I calculated the formation energy and lattice parameter c of 6 crystals of space group P2_1 that contain nitrogen with PET-OMat-S+D3(BJ), using UPET 0.3.1, and the values are collected in the table below. The column with the mean atomic mass is taken from the formula, not from the calculations.

| crystal | formation energy (eV/atom) | mean atomic mass (u) | c (Å) |
|---|---|---|---|
| AlInBN3 | -0.8063 | 32 | 5.32 |
| ScAlInN3 | -1.1110 | 38 | 5.89 |
| AlGaInN3 | -0.7315 | 42 | 5.68 |
| AlInAsN3 | -0.2517 | 43 | 5.55 |
| ScGaInN3 | -0.7919 | 45 | 5.94 |
| YAlInN3 | -1.0701 | 45 | 6.06 |

The spread in lattice parameter c is set by YAlInN3, at 6.06 Å, and AlInBN3, at 5.32 Å. There is a loose tendency for crystals with a higher mean atomic mass to have a larger lattice parameter c too. Compare AlInAsN3 with ScAlInN3. The mean atomic mass of AlInAsN3 is 43 u, that of ScAlInN3 38 u, but the lattice parameter c of AlInAsN3, 5.55 Å, is smaller than that of ScAlInN3, 5.89 Å.